For 12 sulfur vacancies we calculated the density of states near the Fermi level and defect formation energy with r2SCAN+D3(BJ), running VASP, and the results are summarised below.

<table>
<tr><th>crystal</th><th>crystal structure</th><th>defect</th><th>DOS within 0.4 eV of the Fermi level (states/eV per atom)</th><th>defect formation energy (eV)</th></tr>
<tr><td>Zr3PtTe4S4</td><td>Pm</td><td>S vacancy (site 3 of 4), cell of 23 atoms</td><td>0.290</td><td>4.14</td></tr>
<tr><td>TaWSeS3</td><td>P3m1</td><td>S vacancy (site 2 of 6), cell of 35 atoms</td><td>0.361</td><td>3.94</td></tr>
<tr><td>NbWMo2S8</td><td>Cm</td><td>S vacancy (site 3 of 8), cell of 23 atoms</td><td>0.273</td><td>3.71</td></tr>
<tr><td>ZrTaS4</td><td>P2/m</td><td>S vacancy (next to 1 Ta and 2 Zr), cell of 23 atoms</td><td>0.413</td><td>3.65</td></tr>
<tr><td>Mo3SnS8</td><td>P-6m2</td><td>S vacancy (site 1 of 4), cell of 35 atoms</td><td>0.124</td><td>3.60</td></tr>
<tr><td>ReWMo2S8</td><td>Pmm2</td><td>S vacancy (next to 1 Mo and 2 W), cell of 23 atoms</td><td>0.324</td><td>3.41</td></tr>
<tr><td>TaW3S8</td><td>Pmm2</td><td>S vacancy (site 4 of 4), cell of 23 atoms</td><td>0.135</td><td>3.15</td></tr>
<tr><td>Ta2W2TeS7</td><td>P3m1</td><td>S vacancy (site 5 of 7), cell of 35 atoms</td><td>0.294</td><td>3.06</td></tr>
<tr><td>TaWS4</td><td>P-6m2</td><td>S vacancy (next to 3 Ta), cell of 23 atoms</td><td>0.201</td><td>3.03</td></tr>
<tr><td>TaWMoS6</td><td>P3m1</td><td>S vacancy (site 1 of 6), cell of 35 atoms</td><td>0.141</td><td>3.00</td></tr>
<tr><td>TiTaMo2S8</td><td>Pmm2</td><td>S vacancy (next to 2 Mo and 1 Ti), cell of 23 atoms</td><td>0.390</td><td>2.46</td></tr>
<tr><td>TiMoSe2S2</td><td>P3m1</td><td>S vacancy (next to 3 Ti), cell of 23 atoms</td><td>0.219</td><td>2.12</td></tr>
</table>

The S vacancy in ZrTaS4 has the highest density of states near the Fermi level in the table (0.413 states/eV per atom), and the S vacancy in Mo3SnS8 the lowest density of states near the Fermi level (0.124 states/eV per atom). Across these crystals, the density of states near the Fermi level shows no clear trend with the defect formation energy. For the S vacancy in NbWMo2S8 and the S vacancy in ZrTaS4 the defect formation energy is almost equal (3.71 eV, 3.65 eV), whereas the density of states near the Fermi level is 0.273 states/eV per atom for one and 0.413 states/eV per atom for the other.